## The minimum optical phonon frequency and transverse speed of sound of crystals of space group P-43m as calculated

Using GPAW with PBE, the minimum optical phonon frequency and transverse speed of sound were calculated for 13 crystals of space group P-43m, and the table below presents them side by side.

```json
[
  {"crystal": "Si7Ge", "min. optical phonon at Γ (cm⁻¹)": 119.15, "transverse speed of sound (km/s)": 4.748},
  {"crystal": "Ge5C3", "min. optical phonon at Γ (cm⁻¹)": 135.37, "transverse speed of sound (km/s)": 4.083},
  {"crystal": "Al4As3P", "min. optical phonon at Γ (cm⁻¹)": 99.65, "transverse speed of sound (km/s)": 3.543},
  {"crystal": "Si5Sn3", "min. optical phonon at Γ (cm⁻¹)": 69.12, "transverse speed of sound (km/s)": 3.223},
  {"crystal": "Ge7C", "min. optical phonon at Γ (cm⁻¹)": 81.88, "transverse speed of sound (km/s)": 3.052},
  {"crystal": "SiGe7", "min. optical phonon at Γ (cm⁻¹)": 74.14, "transverse speed of sound (km/s)": 3.043},
  {"crystal": "NaCaIn3P4", "min. optical phonon at Γ (cm⁻¹)": 61.91, "transverse speed of sound (km/s)": 2.269},
  {"crystal": "Zn4TeSe3", "min. optical phonon at Γ (cm⁻¹)": 63.80, "transverse speed of sound (km/s)": 2.231},
  {"crystal": "Mg4TeSe3", "min. optical phonon at Γ (cm⁻¹)": 69.40, "transverse speed of sound (km/s)": 2.120},
  {"crystal": "NaSrIn3P4", "min. optical phonon at Γ (cm⁻¹)": 61.75, "transverse speed of sound (km/s)": 1.867},
  {"crystal": "NbAg3S4", "min. optical phonon at Γ (cm⁻¹)": 45.81, "transverse speed of sound (km/s)": 1.746},
  {"crystal": "Cd4Te3Se", "min. optical phonon at Γ (cm⁻¹)": 36.56, "transverse speed of sound (km/s)": 1.593},
  {"crystal": "Hg4Te3Se", "min. optical phonon at Γ (cm⁻¹)": 16.45, "transverse speed of sound (km/s)": 1.312}
]
```

The two ends of the table in minimum optical phonon frequency are Ge5C3, with 135.37 cm⁻¹, and Hg4Te3Se, with 16.45 cm⁻¹, the former having the highest minimum optical phonon frequency and the latter the lowest minimum optical phonon frequency. A general trend links the two properties, in that a higher transverse speed of sound usually comes with a higher minimum optical phonon frequency. A counterexample is provided by Si5Sn3, whose transverse speed of sound of 3.223 km/s is higher than the 3.043 km/s of SiGe7, while its minimum optical phonon frequency (69.12 cm⁻¹) is nevertheless lower than the 74.14 cm⁻¹ of SiGe7. The 4 crystals that contain germanium have a mean minimum optical phonon frequency of 102.64 cm⁻¹, compared with 58.27 cm⁻¹ for the remaining ones.